# Computed band gaps for a set of crystals that contain caesium

Listed below are the band gaps of 7 crystals that contain caesium, as calculated using AM05 and the VASP 6.6.1 code. The crystal structures had previously been relaxed with PBEsol. The mean atomic mass listed in the table follows from the composition and requires no calculation.

| crystal | structure | band gap (eV) | mean atomic mass (u) |
|---|---|---|---|
| Cs4WSnCl12 | P4/mmm | 0.0 | 70 |
| CsK3Ag4O4 | Imm2 | 1.6 | 62 |
| Cs2SnCl6 | Fm-3m | 2.7 | 66 |
| CsSO2F | Pnma | 4.6 | 43 |
| CsLaZr2Se6 | P-6m2 | 0.0 | 93 |
| CsTe2Se6 | R-3m | 0.0 | 96 |
| Cs4TiSnCl12 | P4/mmm | 2.3 | 62 |

In general, a higher mean atomic mass is accompanied by a smaller band gap. An exception is Cs2SnCl6: its mean atomic mass (66 u) is higher than that of CsK3Ag4O4 (62 u), yet its band gap (2.7 eV) is larger than that of CsK3Ag4O4 (1.6 eV).